The table below lists the maximum shift of a host atom, defect formation energy and gap between filled and empty levels of 12 point defects in crystals that contain aluminium, calculated with PBEsol in Quantum ESPRESSO.

| crystal | crystal structure | defect | max. shift of a host atom (Å) | defect formation energy (eV) | gap between filled and empty levels (eV) |
|---|---|---|---|---|---|
| Al3InN4 | Pm-3m | Al-on-In antisite, cell of 32 atoms | 0.11 | -4.9 | 2.0 |
| Al3Ga2P5 | Imm2 | Ga-on-Al antisite (site 2 of 2), cell of 30 atoms | 0.00 | 0.3 | 1.5 |
| AlGaIn2N4 | Pm | In-on-Ga antisite, cell of 32 atoms | 0.17 | 1.4 | 0.9 |
| Al2In2As3P | R3m | As vacancy (next to 4 In), cell of 31 atoms | 0.59 | 2.1 | 0.0 |
| GaAlSb2 | Pm | Al vacancy (site 1 of 3), cell of 23 atoms | 0.37 | 2.1 | 0.0 |
| Al2GaN3 | P3m1 | Li interstitial, cell of 25 atoms | 0.09 | 2.3 | 0.0 |
| Sc3Al2N5 | C2/m | N vacancy (next to 3 Al and 3 Sc), cell of 29 atoms | 0.09 | 3.6 | 0.0 |
| Sc2Al3GaN6 | Cm | N vacancy (next to 1 Al, 1 Ga and 2 Sc), cell of 35 atoms | 0.15 | 3.7 | 0.1 |
| ScAlBi2O6 | R3 | O vacancy (next to 1 Al), cell of 29 atoms | 0.38 | 4.6 | 1.0 |
| ZnAl2O4 | spinel | O vacancy, cell of 27 atoms | 0.46 | 5.8 | 2.5 |
| Mg3Al2O6 | R3m | Al vacancy (6-fold site), cell of 43 atoms | 0.30 | 10.8 | 0.0 |
| LaYAl2O6 | R32 | La vacancy, cell of 39 atoms | 0.10 | 13.0 | 0.0 |

Comparing the maximum shift of a host atom with the defect formation energy, there is no clear relation between them for this set of crystals. Taking the 5 crystals that contain nitrogen on their own, their maximum shift of a host atom averages 0.12 Å, against 0.31 Å for the rest.

For these energies, the defects are taken as neutral, and any atoms added or removed are exchanged with the pure elements.